The table lists the outward shift of the neighbours, defect formation energy and maximum shift of a host atom of 11 point defects in crystals that contain silicon. All values were calculated with PBE in GPAW 26.7.0.

| crystal | crystal structure | defect | mean outward shift of neighbours (Å) | defect formation energy (eV) | max. shift of a host atom (Å) |
|---|---|---|---|---|---|
| Si6Ge5C | Pmm2 | C vacancy, cell of 47 atoms | 0.0 | 0.3 | 0.4 |
| Si9Sn | Cm | Si vacancy (site 8 of 9), cell of 29 atoms | -0.1 | 3.6 | 0.2 |
| CoSi2 | fluorite | Si vacancy, cell of 23 atoms | 0.0 | 2.4 | 0.0 |
| Si3Ge3N8 | R-3m | Ge-on-Si antisite (6-fold site), cell of 28 atoms | 0.1 | 2.3 | 0.1 |
| Si5SnC6 | P3m1 | Si vacancy (site 1 of 5), cell of 35 atoms | 0.3 | 7.1 | 0.4 |
| Si2Pb3C3 | – | C vacancy (site 2 of 3), sheet, cell of 31 atoms | 0.3 | -1.9 | 0.3 |
| MoSiC2 | P6_3mc | C-on-Si antisite, cell of 32 atoms | -0.2 | 3.4 | 0.3 |
| Si3Sn | R3m | Si-on-Sn antisite, cell of 28 atoms | -0.2 | 0.1 | 0.2 |
| Si4SnC5 | P3m1 | Si vacancy (site 4 of 4), cell of 29 atoms | 0.3 | 7.3 | 0.3 |
| SiGe | Cm | Ge vacancy (site 5 of 6), cell of 35 atoms | -0.3 | 3.4 | 0.4 |
| SiC | Cm | Si vacancy (site 5 of 5), cell of 29 atoms | 0.2 | 1.4 | 0.8 |

Here, knowing the maximum shift of a host atom says little about the outward shift of the neighbours. On average, the outward shift of the neighbours is 0.1 Å for the 6 crystals that contain carbon. For the rest, it is -0.1 Å. Defect energies are for neutral defects, with atoms exchanged with the pure elements.